Table of mean nearest-neighbour distance and formation energy for crystals that contain indium

This table gives calculated mean nearest-neighbour distance and formation energy for 14 crystals that contain indium. The method is LDA, and the program is VASP. Unlike the other columns, the mean atomic mass comes from the chemical formula, not from the calculations. Whether every crystal here can actually be made is not answered by these calculations. Some are known only on paper.

```
crystal      structure  mean atomic mass (u)  mean nearest-neighbour distance (Å)  formation energy (eV/atom)
In3AgAs2Te2      P-4m2                107.17                               2.6529                     -0.1959
GaIn2As3          Imm2                 87.35                               2.4933                     -0.2318
In2CuAsTe2       I-4m2                103.88                               2.5749                     -0.2116
GaIn2S4           P3m1                 61.09                               2.4234                     -0.5807
InBi              R-3m                161.90                               3.3735                      0.0668
In4Sb2AsP         Aem2                101.09                               2.6117                     -0.1306
In2Ni           I4/mcm                 96.11                               2.6687                     -0.1797
ZnIn2GeO6        P-6m2                 46.36                               1.9465                     -1.7853
GaIn3Te4         I-42m                115.57                               2.8567                     -0.2439
Ga3In2AuSb6       P3m1                113.86                               2.6541                     -0.0268
Al3In3Sb5N        P3m1                 87.35                               2.5592                      0.0843
InAuPd2        Heusler                131.16                               2.7458                     -0.4205
AlGa3In2Sb6       P3m1                 99.70                               2.6561                     -0.0951
In3AsPN           P3m1                 77.39                               2.3556                     -0.0198
```

The formation energy ranges from -1.7853 eV/atom for ZnIn2GeO6 to 0.0843 eV/atom for Al3In3Sb5N. In this table, the formation energy and the mean nearest-neighbour distance show no clear relation.